Calculated density of states near the Fermi level and defect formation energy for 7 point defects in crystals that contain nickel. Method PBEsol, program GPAW.

```
crystal    crystal structure                                                defect  DOS within 0.4 eV of the Fermi level (states/eV per atom)  defect formation energy (eV)
Mg2GaNi3                R-3m                          Ga vacancy, cell of 23 atoms                                                      0.673                           2.7
NiTe2              CdI2 type                     Ni interstitial, cell of 28 atoms                                                      0.559                          −0.1
KIn9Ni2               P6/mmm  In vacancy (next to 8 In and 2 Ni), cell of 23 atoms                                                      0.349                           0.6
NiPdSi4                 R-3m                   Pd-on-Ni antisite, cell of 24 atoms                                                      0.312                           0.6
Al2Ni                 I4/mmm                          Ni vacancy, cell of 26 atoms                                                      0.286                           1.8
Co3NiSi8                Cmmm                     Co interstitial, cell of 25 atoms                                                      0.280                          −0.1
Al3NiCuPt             I4/mmm                   Al-on-Cu antisite, cell of 24 atoms                                                      0.252                           0.9
```

The table gives no clear link between density of states near the Fermi level and defect formation energy. Range of density of states near the Fermi level: from 0.252 states/eV per atom for the Al-on-Cu antisite in Al3NiCuPt to 0.673 states/eV per atom for the Ga vacancy in Mg2GaNi3.